# Mean nearest-neighbour distance, surface energy and density of states near the Fermi level of films that contain aluminium

Each row gives mean nearest-neighbour distance, surface energy and density of states near the Fermi level for one of 16 films that contain aluminium. The values come from PBEsol calculations in VASP 6.6.1.

| crystal | crystal structure | film | mean nearest-neighbour distance (Å) | surface energy (J/m²) | DOS within 0.2 eV of the Fermi level (states/eV per atom) |
|---|---|---|---|---|---|
| AlBSb2(11-20) | R3m | 6.0 Å | 2.25 | 0.44 | 0.29 |
| Zn2Al3(010) | Immm | 14.2 Å | 2.75 | 1.02 | 0.35 |
| MgAl7(11-20) | R-3m | 4.3 Å | 2.82 | 1.05 | 0.47 |
| Al3Ag(010) | R-3m | 7.2 Å | 2.75 | 1.05 | 0.30 |
| Al2CS(11-20) | R3m | 10.2 Å | 1.97 | 1.16 | 0.25 |
| AlAu2(001) | I4/mmm | 8.7 Å | 2.71 | 1.46 | 0.33 |
| LiAl2Rh(110) | Heusler | 10.6 Å | 2.54 | 1.51 | 0.42 |
| Y2AlNi2(100) | Immm | 8.3 Å | 2.56 | 1.54 | 0.88 |
| Al3Ir(010) | C2/m | 8.7 Å | 2.57 | 1.69 | 0.45 |
| Al6Ni5Cu(010) | Cmmm | 6.1 Å | 2.44 | 1.78 | 0.48 |
| TiAl5AgW2(010) | Fmm2 | 6.7 Å | 2.64 | 1.88 | 0.85 |
| ZrHfAl6(100) | I4mm | 4.0 Å | 2.73 | 1.89 | 0.65 |
| AlCo(10-10) | R-3m | 5.4 Å | 2.37 | 1.95 | 0.91 |
| Al2CoNi(100) | Pmma | 6.1 Å | 2.41 | 2.00 | 0.60 |
| Mn2ZnAl(110) | P4/mmm | 3.8 Å | 2.56 | 2.03 | 1.05 |
| AlFe2B2(100) | Cmmm | 8.7 Å | 1.97 | 3.28 | 0.66 |

The highest density of states near the Fermi level is found for Mn2ZnAl(110), with 1.05 states/eV per atom. The lowest is found for Al2CS(11-20), with 0.25 states/eV per atom. Where the surface energy is higher, the density of states near the Fermi level is mostly higher too. Compare Al2CoNi(100) with Y2AlNi2(100). The surface energy is 2.00 J/m² for Al2CoNi(100) and 1.54 J/m² for Y2AlNi2(100). The density of states near the Fermi level is 0.60 states/eV per atom for Al2CoNi(100) and 0.88 states/eV per atom for Y2AlNi2(100), so Al2CoNi(100) has the lower density of states near the Fermi level despite its higher surface energy. LiAl2Rh(110) and Y2AlNi2(100) have nearly the same surface energy, 1.51 J/m² and 1.54 J/m². Their densities of states near the Fermi level differ clearly: 0.42 states/eV per atom against 0.88 states/eV per atom.